The table gives transverse speed of sound, entropy at 298 K and heat capacity at 300 K for 11 crystals of space group P4/mmm, calculated with PBEsol in Quantum ESPRESSO.

<table>
<tr><th>crystal</th><th>transverse speed of sound (km/s)</th><th>entropy at 298 K (J/(K·mol of atoms))</th><th>isobaric heat capacity at 300 K (J/(K·mol of atoms))</th></tr>
<tr><td>TiNbH4</td><td>3.2</td><td>10.2</td><td>9.4</td></tr>
<tr><td>ZrTiN2</td><td>5.2</td><td>17.8</td><td>19.8</td></tr>
<tr><td>Na2HF</td><td>3.5</td><td>22.7</td><td>20.5</td></tr>
<tr><td>NbAlRu2</td><td>3.6</td><td>26.9</td><td>23.2</td></tr>
<tr><td>ZnAlRh2</td><td>3.3</td><td>28.0</td><td>23.4</td></tr>
<tr><td>NbAlIr2</td><td>3.1</td><td>31.0</td><td>23.6</td></tr>
<tr><td>Mg4SiPb</td><td>2.8</td><td>32.0</td><td>23.7</td></tr>
<tr><td>TaMo3</td><td>3.1</td><td>29.4</td><td>23.7</td></tr>
<tr><td>SrCaTe2</td><td>2.2</td><td>43.5</td><td>24.9</td></tr>
<tr><td>AuPd</td><td>1.8</td><td>39.9</td><td>25.2</td></tr>
<tr><td>AgAu</td><td>1.5</td><td>43.8</td><td>25.4</td></tr>
</table>

Transverse speed of sound ranges from 1.5 km/s for AgAu to 5.2 km/s for ZrTiN2. As a rule, though not in every case, the crystals with a higher heat capacity at 300 K have a lower transverse speed of sound. NbAlRu2 and TiNbH4 go against this tendency. The heat capacity at 300 K of NbAlRu2 is 23.2 J/(K·mol of atoms) and that of TiNbH4 is 9.4 J/(K·mol of atoms), but the transverse speed of sound of NbAlRu2, 3.6 km/s, is higher than that of TiNbH4, 3.2 km/s.